Calculated volume per atom, density and density of states near the Fermi level of crystals that contain tin

This section reports volume per atom, density and density of states near the Fermi level of 8 crystals that contain tin, computed with r2SCAN in VASP 6.6.1. The mean atomic mass requires no calculation beyond the formula of each crystal.

| crystal | structure | volume per atom (Å³) | density (g/cm³) | DOS within 0.2 eV of the Fermi level (states/eV per atom) | mean atomic mass (u) |
|---|---|---|---|---|---|
| Si2Sn2Pb | R3m | 30.028 | 5.5 | 0.092 | 100 |
| CdSnAsP | R3m | 27.179 | 5.1 | 0.058 | 84 |
| ScSn2 | cubic Laves | 25.730 | 6.1 | 1.166 | 94 |
| PtSnSe4 | P2/m | 24.465 | 7.1 | 0.325 | 105 |
| Zn2Sn2TeSe3 | P4/mmm | 24.227 | 6.3 | 0.209 | 92 |
| PdSn4 | Ccce | 24.057 | 8.0 | 0.322 | 116 |
| Ga3Ag2Sn | C2/m | 19.102 | 7.9 | 0.344 | 91 |
| AgAu2Sn | Amm2 | 19.089 | 13.5 | 0.261 | 155 |

There is a tendency for the volume per atom to be smaller in crystals whose density is higher, with some exceptions. A counterexample is Si2Sn2Pb against CdSnAsP: its density is higher (5.5 g/cm³ against 5.1 g/cm³), but its volume per atom of 30.028 Å³ is larger than the 27.179 Å³ of CdSnAsP. Density is mean atomic mass over volume per atom. For Si2Sn2Pb the volume per atom is larger than for CdSnAsP, but the mean atomic mass is higher, 100 u against 84 u, and this makes Si2Sn2Pb the denser crystal. PdSn4 and Ga3Ag2Sn have nearly the same density (8.0 g/cm³ and 7.9 g/cm³) but clearly different volumes per atom (24.057 Å³ and 19.102 Å³).